Results for point defects in crystals that contain aluminium: distance to the site's neighbours and change in volume per atom

The table gives distance to the site's neighbours and change in volume per atom of 13 point defects in crystals that contain aluminium. These are calculated values, obtained with PET-OMat-S+D3(BJ) in UPET 0.3.1.

| crystal | crystal structure | defect | mean distance to neighbours (Å) | change in volume (%) |
|---|---|---|---|---|
| AlClO | Pmmn | P-doped, cell of 24 atoms | 2.298 | 7.3 |
| AlIn2N3 | P3m1 | Pb-doped, cell of 24 atoms | 2.302 | 4.8 |
| AlPS4 | I222 | 6.25% I | 2.764 | 4.7 |
| InAlN2 | P3m1 | 12.5% Si, +1.6% biaxial strain in the (0001) plane | 2.344 | 4.6 |
| Al2Ga2GeO8 | C2/m | In-doped, cell of 26 atoms | 2.147 | 3.5 |
| Al3SbAs2 | P3m1 | Sn-doped, cell of 24 atoms | 2.601 | 2.3 |
| Ga3AlN4 | P-43m | 8.33% Sn | 2.056 | 1.7 |
| AlGa6InN8 | Pm | 6.25% C | 1.938 | 1.1 |
| AlInAsP | P3m1 | 11.1% Se, +1% biaxial strain in the (0001) plane | 2.636 | 0.3 |
| Al3Ga4As6P | R3m | 8.33% Ge | 2.435 | 0.2 |
| Al2AsP | R3m | Ga-doped, cell of 28 atoms | 2.411 | 0.0 |
| Al4AsP3 | Pm | 6.25% Ge | 2.384 | -0.3 |
| AlIn3As2P2 | Pmm2 | N-doped, cell of 32 atoms | 2.226 | -2.8 |

The distance to the site's neighbours of AlPS4 with 6.25% I is the largest in the set (2.764 Å). The distance to the site's neighbours of AlGa6InN8 with 6.25% C is the smallest (1.938 Å). No clear link between the change in volume per atom and the distance to the site's neighbours appears in these results. Grouped by whether they contain gallium: mean distance to the site's neighbours is 2.144 Å for the 4 that do and 2.441 Å for those that do not.